We calculated the lattice parameter b and volume per atom of 8 crystals of space group Cmmm that contain silicon with revPBE in GPAW 26.7.0 and give the results in the table.

\begin{tabular}{lrr}
\hline
crystal & b (Å) & volume per atom (Å³) \\
\hline
ZrSiO4 & 6.6473 & 10.692 \\
TiSiO4 & 6.4128 & 9.568 \\
TiSi & 4.2437 & 14.870 \\
Hf3SiO8 & 6.7238 & 11.788 \\
SiSn3O8 & 6.6596 & 11.482 \\
SiGeO4 & 6.2482 & 9.066 \\
NbSi & 4.7232 & 16.036 \\
HfSiO4 & 6.6255 & 10.643 \\
\hline
\end{tabular}

No crystal here has a volume per atom above that of NbSi, which is 16.036 Å³, and none has one below that of SiGeO4, which is 9.066 Å³. Knowing the volume per atom of a crystal in this set says little about its lattice parameter b. Replacing one element by the next heavier one of its group changes the volume per atom in both directions: TiSiO4 9.568 Å³, ZrSiO4 10.692 Å³, HfSiO4 10.643 Å³.